Density and volume per atom for crystals that contain carbon

This page gathers density and volume per atom for 12 crystals that contain carbon. None of these numbers are measured. They come from PBE calculations run in the unnamed plane-wave code. Unlike the other columns, the mean atomic mass is taken from the formula and not from the calculations.

```
crystal,mean atomic mass (u),density (g/cm³),volume per atom (Å³)
Be2C (Fm-3m),10,2.5,6.8
Si2C3 (P-3m1),18,2.4,12.8
Ti2C5 (P-3m1),22,3.9,9.6
Si6C (P6/mmm),26,2.6,16.5
WC4 (P6/mmm),46,5.0,15.3
WSi4C (F-43m),51,6.5,13.0
ZrC (wurtzite),52,5.6,15.4
Nb3C2 (P6/mmm),61,5.7,17.6
Rh2C (R-3m),73,10.1,11.9
TiW2C3 (P-3m1),75,12.1,10.3
Os2SiC2 (P6mm),87,10.0,14.3
IrC (wurtzite),102,13.7,12.4
```

Nb3C2 comes out on top in volume per atom, at 17.6 Å³, while Be2C sits at the bottom with 6.8 Å³. Sorting by volume per atom does not bring any clear order into mean atomic mass for this set. With PBE, expect volumes a little above the measured ones and densities a little below.